Entropy at 298 K, shear modulus and volume per atom of elemental crystals, computed values

The entropy at 298 K, shear modulus and volume per atom of the 7 elemental crystals in the following table are calculated values, obtained with PET-OMAD-S as implemented in UPET.

\begin{tabular}{lrrr}
\hline
crystal & entropy at 298 K (J/(K·mol of atoms)) & shear modulus (GPa) & volume per atom (Å³) \\
\hline
Ir (fcc) & 34.3 & 260.10 & 14.034 \\
Sc (hcp) & 34.7 & 25.23 & 23.631 \\
Re (fcc) & 39.1 & 146.69 & 14.606 \\
Ag (fcc) & 40.7 & 40.28 & 16.603 \\
Te (P3\_121) & 47.6 & 27.01 & 31.826 \\
In (Cmce) & 50.8 & 13.36 & 28.119 \\
Sr (fcc) & 53.7 & 6.41 & 51.972 \\
\hline
\end{tabular}

There is a general tendency for the entropy at 298 K to be higher in crystals whose volume per atom is larger. Sc and Re go against this: Sc has the larger volume per atom of the two (23.631 Å³ against 14.606 Å³), yet its entropy at 298 K is lower (34.7 J/(K·mol of atoms) against 39.1 J/(K·mol of atoms)). The entropy at 298 K is highest for Sr, at 53.7 J/(K·mol of atoms), and lowest for Ir, at 34.3 J/(K·mol of atoms).